## Defect formation energy, maximum shift of a host atom and outward shift of the neighbours of point defects in crystals that contain manganese from calculation

The table below lists the defect formation energy, maximum shift of a host atom and outward shift of the neighbours of 12 point defects in crystals that contain manganese. I calculated all values with SevenNet-0 in SevenNet.

```
crystal	crystal structure	defect	defect formation energy (eV)	max. shift of a host atom (Å)	mean outward shift of neighbours (Å)
CaMn2Te3	P-3m1	Te vacancy (next to 3 Ca and 3 Mn), cell of 23 atoms	2.62	0.261	0.175
MgMnS2	Cm	Mg vacancy, cell of 31 atoms	2.42	1.017	0.099
MgMnTe2	P3m1	Mg vacancy (site 1 of 3), cell of 35 atoms	2.11	0.222	-0.171
CaMnSi	P4/nmm	Ca vacancy, cell of 23 atoms	1.71	0.148	-0.006
Mn2FeSi	Heusler	Mn-on-Si antisite, cell of 32 atoms	1.65	0.030	-0.011
MnGa4	Im-3m	Mn vacancy, cell of 29 atoms	1.04	0.108	-0.107
MnInNi2	Heusler	Mn vacancy, cell of 31 atoms	0.97	0.107	0.087
Mn3Si	Fm-3m	Mn vacancy (next to 4 Mn and 4 Si), cell of 31 atoms	0.79	0.093	-0.077
LiMnAs	P4/nmm	Mn vacancy, cell of 23 atoms	0.30	0.044	-0.004
Ti2MnCo	Heusler	Mn-on-Co antisite, cell of 32 atoms	0.16	0.006	0.006
Mn2CoCuSb2	R3m	Mn vacancy (4-fold site), cell of 23 atoms	-0.04	0.085	-0.022
MnS	R-3m	Mn vacancy, cell of 27 atoms	-1.04	0.104	0.097
```

A larger maximum shift of a host atom usually goes with a higher defect formation energy here. The Mn vacancy in MnS and the Mn-on-Si antisite in Mn2FeSi go against this: with 0.104 Å against 0.030 Å, the Mn vacancy in MnS has the larger maximum shift of a host atom, while its defect formation energy (-1.04 eV) is lower than that of the Mn-on-Si antisite in Mn2FeSi (1.65 eV). The highest defect formation energy in the table belongs to the Te vacancy in CaMn2Te3, at 2.62 eV, and the lowest to the Mn vacancy in MnS, at -1.04 eV.